Below are calculated values of ionisation energy, electron affinity and band gap for 8 films with (001) faces. The calculations used r2SCAN in GPAW 26.7.0. Structures were relaxed beforehand with PBEsol.

| crystal | crystal structure | film | ionisation energy (eV) | electron affinity (eV) | band gap (eV) |
|---|---|---|---|---|---|
| BaI2(001) | Pnma | 5.3 Å | 7.1 | 2.4 | 4.65 |
| NaBH4(001) | P4_2/nmc | 8.7 Å | 7.1 | 0.5 | 6.55 |
| CsI(001) | rock salt | 3.8 Å | 5.6 | 0.9 | 4.63 |
| AgCl(001) | rock salt | 8.2 Å | 5.5 | 3.9 | 1.60 |
| PbSe(001) | rock salt | 12.3 Å | 4.5 | 3.3 | 1.18 |
| YN(001) | – | 7 Å, Y at the surface | 3.3 | 2.6 | 0.71 |
| Li2Cu4S3(001) | – | 8 Å, Li at the surface | 3.1 | 2.4 | 0.72 |
| Ba5P4(001) | Pnma | 8.4 Å | 2.1 | 1.1 | 1.05 |

The band gap ranges from 0.71 eV for YN(001) to 6.55 eV for NaBH4(001). Crystals with a higher ionisation energy mostly have a larger band gap as well. The tendency has exceptions. YN(001) has a higher ionisation energy than Ba5P4(001), at 3.3 eV against 2.1 eV. Yet its band gap is smaller, at 0.71 eV against 1.05 eV. CsI(001) and AgCl(001) are close in ionisation energy: 5.6 eV and 5.5 eV. In band gap they are far apart: 4.63 eV and 1.60 eV.